This table holds band gaps for 14 crystals that contain oxygen. The values come from r2SCAN calculations in VASP. Before these calculations, each structure was relaxed with PBE. The mean atomic mass is not a calculated result but follows from the formula.

```
crystal    structure  band gap (eV)  mean atomic mass (u)
TiTaPb2O6     P4/mmm          0.000                    74
Cs2YTa2O8     P4/mmm          0.000                    65
Li2SbOF5        P3_1          3.111                    27
SrMoGeO6        P312          2.242                    39
Li6IClO2      P4/mmm          5.014                    24
AlPO4         P6_3mc          5.953                    20
TiSiO4         P-6m2          4.274                    23
La2TiBiO6     P4/mmm          0.000                    63
Ga2O3           Ia-3          2.808                    37
NiBiO3          P4mm          0.000                    63
Mg3CdO4           Cm          2.271                    31
MgHf2O5         Cmcm          5.425                    58
HfTiO4        I4_1md          2.727                    48
LiNiClO6        P312          1.411                    22
```

Crystals with a larger band gap mostly have a lower mean atomic mass. One exception: MgHf2O5 has a larger band gap than LiNiClO6 (5.425 eV against 1.411 eV), while its mean atomic mass is higher (58 u against 22 u).

Some of these crystals exist only on paper, and calculations of this kind cannot show whether all of them can be made.